Shear modulus and formation energy of crystals that contain selenium from calculation

We calculate the shear modulus and formation energy of 7 crystals that contain selenium with SevenNet-0, using SevenNet 0.13.0, and collect the results in the table below.

| crystal | shear modulus (GPa) | formation energy (eV/atom) |
|---|---|---|
| Th4SeS3O4 (I4mm) | 50.8 | -3.03 |
| ZnCd2TeSeS (Pmm2) | 13.8 | -0.58 |
| Pb2SeS (P4/mmm) | 21.1 | -0.55 |
| Cd2Hg2Te3Se (Pmm2) | 9.8 | -0.35 |
| Co4Se3S5 (R3) | 49.9 | -0.30 |
| HgSnTeSe (Ima2) | 5.2 | -0.18 |
| Ag2Au2SeS (Amm2) | 9.2 | 0.02 |

You can see a tendency for the formation energy to be lower where the shear modulus is higher. Compare Co4Se3S5 and ZnCd2TeSeS: the shear modulus is 49.9 GPa for Co4Se3S5 and 13.8 GPa for ZnCd2TeSeS, while the formation energy is -0.30 eV/atom and -0.58 eV/atom. So Co4Se3S5 has the higher shear modulus but a higher formation energy. Split the table into the 3 crystals that contain tellurium and the rest. The mean shear modulus is 9.6 GPa in the first group and 32.8 GPa in the second. With shear moduli of 50.8 GPa and 49.9 GPa, Th4SeS3O4 and Co4Se3S5 are close in shear modulus, yet their formation energies (-3.03 eV/atom against -0.30 eV/atom) are clearly apart. The shear modulus is highest for Th4SeS3O4, at 50.8 GPa, and lowest for HgSnTeSe, at 5.2 GPa.

Calculations like these leave open whether every crystal in the list can be made, and some of them exist only on paper.